# Computed mean nearest-neighbour distance, density and band gap of selected crystals that contain sulfur

The table lists the mean nearest-neighbour distance, density and band gap of 6 crystals that contain sulfur, calculated with rVV10 in the unnamed code.

| crystal | structure | mean nearest-neighbour distance (Å) | density (g/cm³) | band gap (eV) |
|---|---|---|---|---|
| TaSeS | R3m | 2.544 | 7.54 | 0.0 |
| NbWTe2SeS | P3m1 | 2.633 | 7.43 | 0.0 |
| Cd4Se3S | P4/mmm | 2.809 | 6.39 | 0.0 |
| GaNiS2Br2 | Pmm2 | 2.404 | 4.42 | 0.0 |
| ZnS | Cmcm | 2.456 | 4.21 | 0.3 |
| MgS | Cmcm | 2.561 | 2.29 | 2.7 |

With 7.54 g/cm³, the density of TaSeS is the highest in the set. With 2.29 g/cm³, that of MgS is the lowest. In general, the band gap is smaller where the density is higher.